Point defects in crystals that contain oxygen: maximum atomic spin moment and maximum gap near the Fermi level

The maximum atomic spin moment and maximum gap near the Fermi level were calculated for 8 point defects in crystals that contain oxygen. The method is PBE. The program is GPAW. The crystal structures were relaxed beforehand with a different method, LDA.

```
crystal     crystal structure                                      defect  max. spin moment of an atom (μB)  max. gap near the Fermi level (eV)
NbAlO4                   Cmmm                  As-doped, cell of 24 atoms                              0.30                               0.585
TaNbO5                     Pm                   N-doped, cell of 28 atoms                              0.26                               0.794
ScIn3O6                    R3                  Pb-doped, cell of 40 atoms                              0.19                               1.440
Zn2GeSnO6                  R3                                      25% Li                              0.07                               2.465
Zn2Al3GaO8                 Cm  Zn vacancy (site 2 of 2), cell of 27 atoms                              0.29                               2.775
YScTa2O8                   P2  Ta vacancy (site 2 of 2), cell of 23 atoms                              0.70                               2.922
Ga3PO7                    R3m                Ga vacancy, cell of 32 atoms                              0.39                               3.364
LiGaO2                   R-3m                Li vacancy, cell of 27 atoms                              0.07                               4.361
```

The maximum gap near the Fermi level and the maximum atomic spin moment show no clear relation in this table. Among the crystals, 3 contain gallium. On average, their maximum gap near the Fermi level is 3.500 eV. The remaining crystals average 1.641 eV. The maximum gap near the Fermi level is largest for the Li vacancy in LiGaO2 (4.361 eV) and smallest for As-doped NbAlO4 (0.585 eV).